We calculate the band gaps of 12 crystals that contain gallium with HSE06@PBE, using GPAW, and collect the results in the table below. We relax the crystal structures with r2SCAN before these calculations. We take the mean atomic mass from the formula, not from the calculations.

| crystal | structure | band gap (eV) | mean atomic mass (u) |
|---|---|---|---|
| AlGa3O6 | R3 | 5.19 | 33.21 |
| Al3Ga2P4N | Imm2 | 1.50 | 35.83 |
| GaI3O9 | P6_3 | 4.89 | 45.72 |
| GaInO3 | C2/m | 3.10 | 46.51 |
| Ga2S3 | C2/m | 1.46 | 47.13 |
| Y5GaN6 | Amm2 | 1.63 | 49.86 |
| GaInN2 | R3m | 1.15 | 53.14 |
| LuAlGa2S6 | R3 | 1.96 | 53.38 |
| Ga4InP5 | Cm | 2.19 | 54.86 |
| AlGaSbAs | P3m1 | 0.87 | 73.35 |
| AlGa2Sb3 | C222_1 | 1.07 | 88.62 |
| AlGa2Sb3 | Imm2 | 1.07 | 88.62 |

As a rule, where the mean atomic mass is higher, the band gap is smaller. The tendency does not hold for Ga4InP5 and Ga2S3. With 54.86 u against 47.13 u, Ga4InP5 has the higher mean atomic mass, yet its band gap (2.19 eV) is larger than that of Ga2S3 (1.46 eV).

The tendency also fails for GaInO3 and Al3Ga2P4N. GaInO3 reaches a higher mean atomic mass than Al3Ga2P4N, 46.51 u against 35.83 u, and still ends up with a larger band gap: 3.10 eV compared with 1.50 eV. The table places AlGa3O6 at one end of the band gap range, with 5.19 eV, and AlGaSbAs at the other, with 0.87 eV.